## Calculated volume per atom and band gap of crystals of space group R3m that contain sulfur

This table gives calculated volume per atom and band gap for 11 crystals of space group R3m that contain sulfur. The calculations used PBEsol and were run in the unnamed plane-wave code. The mean atomic mass is not a calculated result. It follows from the formula.

```
crystal       volume per atom (Å³)  mean atomic mass (u)  band gap (eV)
Hg2TeS                        29.8                   140          0.000
Tl3SbS3                       26.7                   119          1.143
Cd2TeS                        29.2                    96          0.000
Cd5TeSeS3                     27.1                    86          0.000
Cd5SeS4                       25.4                    77          0.658
Zn2TeS                        23.4                    73          0.281
GaCdAsS                       23.6                    72          0.512
Zn2Cd2HgS5                    22.5                    72          0.608
CuAg3Ge4P4S4                  20.5                    58          0.000
CrAgS2                        17.4                    56          0.486
CuGePS                        18.4                    50          0.000
```

Compare Tl3SbS3 and Cd5TeSeS3. Their volume per atom is nearly equal, 26.7 Å³ and 27.1 Å³, while their band gap clearly differs, 1.143 eV and 0.000 eV. The volume per atom and the band gap show no clear relation in this table. The mean band gap is 0.070 eV among the 4 crystals that contain tellurium and 0.487 eV among the others.